# Table of distance to the site's neighbours, maximum gap near the Fermi level and change in volume per atom: point defects in crystals that contain tin

The table lists the distance to the site's neighbours, maximum gap near the Fermi level and change in volume per atom of 9 point defects in crystals that contain tin, calculated with r2SCAN in VASP 6.6.1.

```
crystal   crystal structure                      defect  mean distance to neighbours (Å)  max. gap near the Fermi level (eV)  change in volume (%)
Si5SnC6                  R3                       5% Sb                             2.09                                 2.6                  2.12
MgSnB2O6                R-3                      25% Si                             1.57                                 2.6                  7.57
SnSiO4                 P2_1  Ta-doped, cell of 24 atoms                             1.98                                 1.9                  9.77
Ge2SnN4              P2_1/m  Si-doped, cell of 28 atoms                             1.76                                 1.8                 -1.44
Si5SnN8                  Pm   O-doped, cell of 28 atoms                             1.65                                 1.5                 -0.84
Si4SnC5                  Cm   P-doped, cell of 30 atoms                             2.25                                 1.3                  3.75
TiSnO3                 P4mm  Bi-doped, cell of 30 atoms                             2.37                                 1.3                  0.12
TiSn3S8                R-3m  Te-doped, cell of 24 atoms                             2.88                                 0.4                  3.00
Si10GeSn                 Cm  Al-doped, cell of 36 atoms                             2.43                                 0.3                  0.54
```

The distance to the site's neighbours mostly falls as the maximum gap near the Fermi level rises: a larger maximum gap near the Fermi level tends to come with a smaller distance to the site's neighbours. Compare Si5SnC6 with 5% Sb and O-doped Si5SnN8: the maximum gap near the Fermi level is 2.6 eV against 1.5 eV, so larger for Si5SnC6 with 5% Sb, but the distance to the site's neighbours of Si5SnC6 with 5% Sb, 2.09 Å, is larger than the 1.65 Å of O-doped Si5SnN8.